### Shear modulus, longitudinal speed of sound, maximum zone-centre phonon frequency without LO shift and minimum optical phonon frequency for a set of crystals that contain manganese

We report the shear modulus, longitudinal speed of sound, maximum zone-centre phonon frequency without LO shift and minimum optical phonon frequency of 16 crystals that contain manganese, calculated at the MACE-MPA-0 level with MACE.

| crystal | structure | shear modulus (GPa) | longitudinal speed of sound (km/s) | max. phonon at Γ, no LO shift (cm⁻¹) | min. optical phonon at Γ (cm⁻¹) |
|---|---|---|---|---|---|
| MnAgPtPb | F-43m | 10.0 | 2.938 | 131 | 68.81 |
| Mn2CdSe2S | Imm2 | 12.4 | 3.740 | 270 | 49.99 |
| MnSbO3 | R3m | 33.3 | 4.724 | 564 | 160.14 |
| TiMnGa2 | Pmmm | 57.5 | 5.283 | 256 | 74.82 |
| MnFe2Co | P-6m2 | 67.1 | 5.329 | 214 | 86.81 |
| MnFe2Pd3 | Pmmm | 67.3 | 5.131 | 207 | 83.19 |
| MnCd2SiO6 | Fm-3m | 69.8 | 6.321 | 752 | −279.99 |
| Mn2Ni4AuPd | Pmmm | 74.1 | 5.044 | 238 | 90.52 |
| MnFe2Ni7Pd2 | Pmm2 | 89.5 | 5.811 | 251 | 95.06 |
| MnFeNiPt | Pmmm | 89.6 | 5.119 | 261 | 145.72 |
| MnFeNi5Pd | P4/mmm | 93.2 | 5.876 | 258 | 129.84 |
| MnFe2Co3Ni6 | Pmm2 | 94.8 | 6.025 | 259 | 109.35 |
| MnFe3Ni8 | C2/m | 97.8 | 6.153 | 283 | 124.27 |
| MnFe2Co2Ni7 | P-4m2 | 100.0 | 6.178 | 261 | 110.07 |
| MnRhP4 | P2/m | 109.1 | 7.554 | 396 | 168.14 |
| Nb2MnB2 | P4/mbm | 164.6 | 8.088 | 665 | 140.47 |

At the two ends of the longitudinal speed of sound range sit Nb2MnB2, with 8.088 km/s, and MnAgPtPb, with 2.938 km/s. As a general tendency, the longitudinal speed of sound is higher in crystals whose shear modulus is higher. The trend does not hold for MnFeNi5Pd and MnCd2SiO6. Although MnFeNi5Pd has the higher shear modulus (93.2 GPa versus 69.8 GPa), its longitudinal speed of sound of 5.876 km/s is lower than the 6.321 km/s of MnCd2SiO6. Another counterexample comes from Mn2Ni4AuPd and TiMnGa2. Although Mn2Ni4AuPd shows the higher shear modulus of the two, at 74.1 GPa against 57.5 GPa, its longitudinal speed of sound is lower, with 5.044 km/s for Mn2Ni4AuPd and 5.283 km/s for TiMnGa2. The phonon frequencies are listed below, with imaginary frequencies given as negative values. Any such value shows that the structure is not stable in this form. Whether each of these crystals can actually be made is not settled by such calculations, and some are known only on paper.